# Results for sheets that contain oxygen: layer spacing and minimum direct gap

For 8 sheets that contain oxygen, the layer spacing and minimum direct gap were calculated with PBE+D3(BJ) using VASP 6.6.1, and the table gives the results.

| crystal | form | layer spacing (Å) | minimum direct gap (eV) |
|---|---|---|---|
| Ge2CO2 | 3 layers | 6.229 | 1.526 |
| SnO2 | turned 180°, O over Sn | 4.492 | 2.516 |
| TeSeO6 | 2 layers | 4.852 | 2.392 |
| SrBi2O4 | 2 layers | 9.597 | 2.622 |
| Sn3PbO4 | 3 layers | 4.913 | 0.496 |
| WO2 | 4 layers | 5.040 | 1.573 |
| LiIO4 | 2 layers | 2.987 | 1.970 |
| IO3 | 2 layers | 4.910 | 1.866 |

SrBi2O4 has the largest minimum direct gap, 2.622 eV, while Sn3PbO4 has the smallest, 0.496 eV. The minimum direct gap and the layer spacing vary here without an evident connection.